Each row of the table below is one of 14 crystals that contain potassium. The columns give the formation energy, band gap and effective hole mass, which we calculated with r2SCAN+D3(BJ) in VASP 6.6.1.

| crystal | structure | formation energy (eV/atom) | band gap (eV) | hole mass (mₑ) |
|---|---|---|---|---|
| K2ZnH2Br2 | P4/mmm | -0.9322 | 1.244 | 0.7 |
| K3NaSe2O6 | P-3 | -1.6616 | 4.818 | 2.1 |
| K2CdBr2F2 | P4/mmm | -2.2784 | 3.604 | 1.0 |
| K2CdH2Br2 | P4/mmm | -0.9946 | 0.848 | 0.5 |
| K3NaTeSeO6 | P3 | -1.6798 | 4.344 | 2.0 |
| K2Hg3Ge2S8 | C2 | -0.7060 | 1.744 | 0.8 |
| K2SrH2Br2 | P4/mmm | -1.3573 | 3.399 | 1.2 |
| K2Hg3Si2S8 | C2 | -0.8541 | 1.833 | 0.7 |
| K3ZnH5 | I4/mcm | -0.3424 | 4.168 | 1.7 |
| K2CdCl2F2 | P4/mmm | -2.3506 | 4.108 | 1.2 |
| K2Hg3Sn2S8 | C2 | -0.7071 | 1.605 | 0.9 |
| K6ZnCdH10 | I-42m | -0.3043 | 4.059 | 2.0 |
| K2CdI2F2 | P4/mmm | -2.1346 | 3.087 | 0.8 |
| K2Hg3Pb2S8 | C2 | -0.5358 | 1.043 | 0.9 |

The effective hole mass was largest for K3NaSe2O6 at 2.1 mₑ and smallest for K2CdH2Br2 at 0.5 mₑ. As a rule, a larger effective hole mass went along with a larger band gap in this table. The rule was a tendency, and it had exceptions. Not all crystals followed this. Compared with K2Hg3Si2S8, K2Hg3Pb2S8 had a larger effective hole mass, 0.9 mₑ against 0.7 mₑ, and still a smaller band gap, 1.043 eV against 1.833 eV. Likewise, K2Hg3Sn2S8 had a larger effective hole mass than K2CdI2F2 (0.9 mₑ versus 0.8 mₑ). Its band gap, however, was smaller: we obtained 1.605 eV for K2Hg3Sn2S8 and 3.087 eV for K2CdI2F2. Averaged over the 4 crystals that contain sulfur, the effective hole mass was 0.8 mₑ. Averaged over the others, it was 1.3 mₑ. In the series K2CdCl2F2 1.2 mₑ, K2CdBr2F2 1.0 mₑ, K2CdI2F2 0.8 mₑ, only one element changed, each time to the next one down the same group. Each step lowered the effective hole mass.